Mean nearest-neighbour distance and formation energy for a set of crystals that contain silver

For this exercise we took 10 crystals that contain silver and calculated their mean nearest-neighbour distance and formation energy with PBE, using Quantum ESPRESSO 7.5. The results are in the table. Unlike the other columns, the mean atomic mass needed no calculation. We worked it out from the formula.

```
crystal,mean nearest-neighbour distance (Å),mean atomic mass (u),formation energy (eV/atom)
LaNiAg (P-6m2),2.803,101.82,-0.212
InAgAsCl (I2_12_12_1),2.594,83.27,-0.297
CoCuAg (P3m1),2.577,76.78,0.291
KAgO (half-Heusler),2.654,54.32,-0.347
AgSn3 (Cu3Au type),3.304,116.00,0.086
InAgO (Cmme),2.168,79.56,-0.303
NaAgBrCl (R3m),2.853,61.55,-1.075
InAg2Au (P3m1),2.921,131.88,0.007
LiLaAg (P-6m2),2.950,84.57,-0.156
BeAg4O6 (R-3m),1.980,48.77,-0.381
```

Looking down the mean nearest-neighbour distance column, we found the largest value for AgSn3 (3.304 Å) and the smallest for BeAg4O6 (1.980 Å). When we sorted the crystals by mean atomic mass, the mean nearest-neighbour distance mostly rose along with it: where the mean atomic mass was higher, the mean nearest-neighbour distance was usually larger too. Not all crystals followed this. Compared with NaAgBrCl, InAgAsCl had a higher mean atomic mass, 83.27 u against 61.55 u, and still a smaller mean nearest-neighbour distance, 2.594 Å against 2.853 Å.